For 14 crystals of space group P3m1 that contain nitrogen, the maximum zone-centre phonon frequency without LO shift and minimum optical phonon frequency were calculated at the LDA level using SIESTA. The results are collected in the following table. The mean atomic mass column is derived from the formula of each crystal, not calculated.

```
crystal,"max. phonon at Γ, no LO shift (cm⁻¹)",min. optical phonon at Γ (cm⁻¹),mean atomic mass (u)
B2PN,999.71,268.99,17
AlBPN,895.10,179.96,21
ZnSiN2,1025.83,162.40,30
GaAlN2,721.39,185.29,31
MgGeN2,820.76,149.09,31
GaBPN,928.01,156.13,31
AlGaPN,673.86,110.40,35
ZnGeN2,788.07,120.00,42
InAlN2,727.19,144.26,42
InBPN,952.89,128.56,43
Ga2PN,574.09,89.71,46
ScInN2,571.77,122.69,47
GaInAsN,553.47,67.32,68
In2PN,493.34,57.53,69
```

The minimum optical phonon frequency and the mean atomic mass tend to run in opposite directions: where the minimum optical phonon frequency is higher, the mean atomic mass is usually lower. Compare InBPN and AlGaPN: the minimum optical phonon frequency is 128.56 cm⁻¹ for InBPN and 110.40 cm⁻¹ for AlGaPN, so InBPN has the higher minimum optical phonon frequency. Its mean atomic mass, however, is higher: 43 u against 35 u. Split the table into the 4 crystals that contain boron and the rest. The mean minimum optical phonon frequency is 183.41 cm⁻¹ for the first group and 120.87 cm⁻¹ for the second. Of all entries, B2PN has the highest minimum optical phonon frequency (268.99 cm⁻¹) and In2PN the lowest (57.53 cm⁻¹). The series AlBPN 179.96 cm⁻¹, GaBPN 156.13 cm⁻¹, InBPN 128.56 cm⁻¹ varies only one element down a group of the periodic table. The minimum optical phonon frequency falls at every step.